We consider 10 point defects in crystals that contain silicon. Their outward shift of the neighbours, defect formation energy and maximum shift of a host atom were calculated with MACE 0.3.16 at the MACE-MPA-0 level and are listed below.

```
crystal     crystal structure                                                                                      defect  mean outward shift of neighbours (Å)  defect formation energy (eV)  max. shift of a host atom (Å)
CoNiSi4                P4/mmm                                                         Co-on-Ni antisite, cell of 24 atoms                                 -0.03                         -0.36                          0.033
Si2Ge                      Cm                                           Si-on-Ge antisite (site 3 of 3), cell of 36 atoms                                 -0.03                         -0.05                          0.035
SiGe                 P6_3/mmc                                                         Ge-on-Si antisite, cell of 32 atoms                                  0.04                          0.01                          0.055
NbSi2                  P6_222                                                         Nb-on-Si antisite, cell of 27 atoms                                  0.01                          0.84                          0.109
Si2Ge3SnN8                 Pm                                                   N vacancy (site 2 of 8), cell of 27 atoms                                 -0.13                          1.39                          0.390
SiGe6                    R-3m                                                  Ge vacancy (site 5 of 6), cell of 55 atoms                                 -0.58                          2.00                          2.035
W4MoSi10                 Immm                                                   W vacancy (site 1 of 2), cell of 29 atoms                                 -0.03                          3.06                          0.041
MoSi4C5                  P3m1                                            C-on-Si antisite (site 2 of 4), cell of 40 atoms                                 -0.20                          3.88                          0.228
SiGe2SnO8                  P2                                                   O vacancy (site 3 of 4), cell of 23 atoms                                 -0.08                          3.90                          0.472
SnSiO4                   Cmmm  O vacancy (next to 1 Si and 2 Sn), +1% biaxial strain in the (001) plane, cell of 23 atoms                                 -0.09                          4.38                          0.209
```

A tendency can be seen in the table: a larger outward shift of the neighbours mostly comes with a smaller maximum shift of a host atom. Compare the Ge-on-Si antisite in SiGe with the Co-on-Ni antisite in CoNiSi4. The outward shift of the neighbours is larger for the Ge-on-Si antisite in SiGe (0.04 Å, against -0.03 Å), while the maximum shift of a host atom of the Ge-on-Si antisite in SiGe is larger (0.055 Å, against 0.033 Å).

The defects are neutral, and their energies refer to atoms exchanged with the pure elements.